# Crystals of space group P-6m2: elastic constant C33, effective electron mass and static permittivity

For 6 crystals of space group P-6m2 we calculated the elastic constant C33, effective electron mass and static permittivity with PBEsol in VASP 6.6.1, and the results are gathered in the table below.

| crystal | C33 (GPa) | electron mass (mₑ) | static relative permittivity |
|---|---|---|---|
| RbBa2PCl2 | 48.2 | 0.350 | 13.23 |
| Ba3SeS2 | 83.5 | 0.601 | 13.63 |
| LaMg2Te3F | 99.5 | 0.353 | 19.52 |
| BaCaO2 | 232.8 | 0.611 | 18.19 |
| Sc2AlGaO6 | 296.2 | 0.542 | 21.72 |
| Sc2CuAgO4 | 372.0 | 0.769 | 13.35 |

The elastic constant C33 and the effective electron mass broadly move together here, with a higher elastic constant C33 typically paired with a larger effective electron mass. The tendency does not hold for LaMg2Te3F and Ba3SeS2. Although the elastic constant C33 of LaMg2Te3F is higher (99.5 GPa against 83.5 GPa), its effective electron mass is smaller than that of Ba3SeS2 (0.353 mₑ against 0.601 mₑ). Splitting the table helps here: the 3 crystals that contain oxygen reach a mean elastic constant C33 of 300.3 GPa, and the remaining ones 77.1 GPa. Of all the crystals in the table, Sc2CuAgO4 has the highest elastic constant C33 at 372.0 GPa, while RbBa2PCl2 has the lowest at 48.2 GPa.